All the values in the table below come from calculations, not measurements: PBEsol in GPAW was used to work out the mean nearest-neighbour distance, density, minimum direct gap and formation energy of 15 crystals of four elements.

| crystal | mean nearest-neighbour distance (Å) | density (g/cm³) | minimum direct gap (eV) | formation energy (eV/atom) |
|---|---|---|---|---|
| AuSbSeS (R3m) | 2.4210 | 6.36 | 1.4 | -0.04 |
| NaAg2SbTe4 (I-42m) | 2.7846 | 5.30 | 0.2 | -0.12 |
| Zn2CdTe2Se (I-4m2) | 2.5824 | 5.76 | 0.8 | -0.45 |
| Zn2Hg2SeS3 (P3m1) | 2.4062 | 6.36 | 0.2 | -0.47 |
| MgCd3Te2Se2 (Pm) | 2.6541 | 5.26 | 0.5 | -0.58 |
| MgAgHBr2 (P2/m) | 2.3846 | 4.76 | 2.6 | -0.60 |
| Mg2SiGeN4 (Pc) | 1.8480 | 3.78 | 3.6 | -0.95 |
| Zr2HfSnS8 (I-4) | 2.4832 | 5.02 | 1.1 | -1.19 |
| ZrTiGe2O6 (Fm-3m) | 2.1082 | 5.09 | 1.7 | -2.08 |
| HfTiGe2O6 (Fm-3m) | 2.1070 | 6.28 | 1.7 | -2.09 |
| Mg4ZnCdO6 (P-3m1) | 2.1332 | 5.13 | 2.2 | -2.22 |
| TiNbNO3 (P2_1) | 1.9544 | 5.56 | 2.2 | -2.46 |
| Na2TaNbO6 (P4mm) | 2.0533 | 5.60 | 2.5 | -2.61 |
| KNa2ScF6 (Fm-3m) | 2.2684 | 2.33 | 5.2 | -3.08 |
| Ba3ZrTi2O9 (P4/mmm) | 2.1627 | 6.18 | 1.9 | -3.24 |

The mean nearest-neighbour distance and the minimum direct gap tend to move in opposite directions in this table, although not without exception. Compared with HfTiGe2O6, MgAgHBr2 has the larger mean nearest-neighbour distance (2.3846 Å against 2.1070 Å), yet its minimum direct gap of 2.6 eV is larger than the 1.7 eV of HfTiGe2O6. We see this again for KNa2ScF6 and TiNbNO3. Here KNa2ScF6 has the larger mean nearest-neighbour distance, 2.2684 Å compared with 1.9544 Å for TiNbNO3. Even so, its minimum direct gap is larger, at 5.2 eV as opposed to 2.2 eV. Of the crystals in the table, NaAg2SbTe4 has the largest mean nearest-neighbour distance, at 2.7846 Å, and Mg2SiGeN4 has the smallest, at 1.8480 Å. The mean nearest-neighbour distance of Zn2Hg2SeS3 is 2.4062 Å, very close to the 2.3846 Å of MgAgHBr2. Their minimum direct gap, on the other hand, is quite different, at 0.2 eV and 2.6 eV.